**Maximum atomic spin moment and band gap on the k-point mesh computed for crystals that contain gallium**

We used VASP with r2SCAN to calculate the maximum atomic spin moment and band gap on the k-point mesh of 10 crystals that contain gallium, and the table summarizes what came out. Before the calculations, the structures were relaxed with a different method, PBE+U. Gaps under 0.1 eV are given as zero. The mean atomic mass needs no calculation, as it follows from the formula alone.

| crystal | structure | max. spin moment of an atom (μB) | mean atomic mass (u) | gap on the k-point mesh (eV) |
|---|---|---|---|---|
| Mn4CrGaO7 | P6_3/mmc | 4.44 | 35 | 0.29 |
| Mn2CrGaO5 | P6_3/mmc | 4.44 | 35 | 0.00 |
| Ga2Co2Bi2O9 | Pbam | 0.00 | 55 | 1.20 |
| Ga2In2Ni2O9 | Pbam | 1.09 | 42 | 0.00 |
| GaNi2SbO6 | R3 | 1.65 | 40 | 1.23 |
| RbMnGaF6 | Imma | 4.62 | 36 | 2.60 |
| RbGaNiF6 | Imma | 1.76 | 36 | 3.27 |
| MgGaCoO4 | Imma | 0.00 | 31 | 1.80 |
| Cr2Ga2In2O9 | Pbam | 2.86 | 41 | 0.00 |
| Li2V3GaO8 | P2/c | 1.64 | 26 | 0.00 |

No consistent trend links the maximum atomic spin moment to the mean atomic mass in these data. A similar maximum atomic spin moment, 1.65 μB for GaNi2SbO6 and 1.64 μB for Li2V3GaO8, does not mean a similar mean atomic mass here: the values are 40 u and 26 u.